# Point defects in crystals that contain ruthenium: defect formation energy, maximum shift of a host atom and outward shift of the neighbours

Below you'll find defect formation energy, maximum shift of a host atom and outward shift of the neighbours for 14 point defects in crystals that contain ruthenium. These are calculated values. I used Quantum ESPRESSO with PBE.

| crystal | crystal structure | defect | defect formation energy (eV) | max. shift of a host atom (Å) | mean outward shift of neighbours (Å) |
|---|---|---|---|---|---|
| Al2RhRu | Pm | Al vacancy (site 6 of 6), cell of 23 atoms | 4.24 | 0.06 | -0.024 |
| Al6NiRh2Ru3 | Immm | Al vacancy (next to 2 Ni, 2 Rh and 4 Ru), cell of 23 atoms | 3.82 | 0.09 | -0.040 |
| RuSb2 | Pnnm | Sb vacancy, −2.4% biaxial strain in the (001) plane, cell of 23 atoms | 2.90 | 0.21 | 0.138 |
| NiRuSi2 | Pmn2_1 | Ru vacancy, cell of 31 atoms | 2.73 | 0.18 | -0.106 |
| RuO2 | P4_2/mnm | Ru vacancy, cell of 23 atoms | 2.55 | 0.23 | 0.195 |
| RhRu | R-3m | Rh vacancy, cell of 31 atoms | 2.53 | 0.03 | -0.024 |
| TiNbRu2 | Heusler | Ru-on-Ti antisite, cell of 32 atoms | 1.43 | 0.15 | 0.123 |
| SrHfRu2Si2 | P4mm | Si-on-Ru antisite, cell of 24 atoms | 1.39 | 0.17 | -0.009 |
| TiTaRu2 | Heusler | Ta vacancy, cell of 31 atoms | 1.12 | 0.11 | 0.006 |
| NbRu3 | Cu3Au type | Nb-on-Ru antisite, cell of 32 atoms | 0.96 | 0.14 | 0.052 |
| Pt4Ru | I4/mmm | Pt-on-Ru antisite, cell of 25 atoms | 0.15 | 0.05 | 0.033 |
| RuMo | WC type | Ru-on-Mo antisite, cell of 36 atoms | -0.31 | 0.02 | -0.020 |
| AlCuRu | half-Heusler | Ru vacancy, cell of 23 atoms | -0.77 | 0.79 | -0.793 |
| AlRu | CsCl type | Al-on-Ru antisite, cell of 32 atoms | -1.12 | 0.11 | 0.107 |

The largest outward shift of the neighbours in the table belongs to the Ru vacancy in RuO2 (0.195 Å). The smallest belongs to the Ru vacancy in AlCuRu (-0.793 Å). Sorting by maximum shift of a host atom doesn't put the outward shifts of the neighbours in any clear order. I split the table. The 4 crystals that contain aluminium average -0.188 Å in outward shift of the neighbours. The remaining ones average 0.039 Å.